Titanium-doped crystals: maximum atomic spin moment and gap between filled and empty levels

For 10 titanium-doped crystals, the maximum atomic spin moment and gap between filled and empty levels were calculated with HSE06 in VASP and are given in the table. All calculations use structures relaxed earlier with PBEsol.

```
crystal      crystal structure                      defect  max. spin moment of an atom (μB)  gap between filled and empty levels (eV)
Cs2LiGaH4F2               C2/m  Ti-doped, cell of 40 atoms                             0.834                                       3.6
Al3GaO6                     R3  Ti-doped, cell of 40 atoms                             0.912                                       3.2
GaAl3N4                  Pm-3m  Ti-doped, cell of 32 atoms                             0.820                                       0.5
GaCuO2                P6_3/mmc  Ti-doped, cell of 32 atoms                             0.901                                       1.4
In2CuAgTe4                 I-4  Ti-doped, cell of 32 atoms                             0.950                                       1.0
K2V2MnO7               P-42_1m  Ti-doped, cell of 24 atoms                             4.398                                       1.6
Al3AsP2                   P3m1  Ti-doped, cell of 24 atoms                             0.813                                       0.0
Sc2SO2                P6_3/mmc  Ti-doped, cell of 30 atoms                             0.877                                       0.8
CaVO2                     C2/m  Ti-doped, cell of 32 atoms                             2.530                                       1.5
CaV2O6                    C2/m  Ti-doped, cell of 27 atoms                             0.540                                       1.8
```

No clear link between maximum atomic spin moment and gap between filled and empty levels appears here.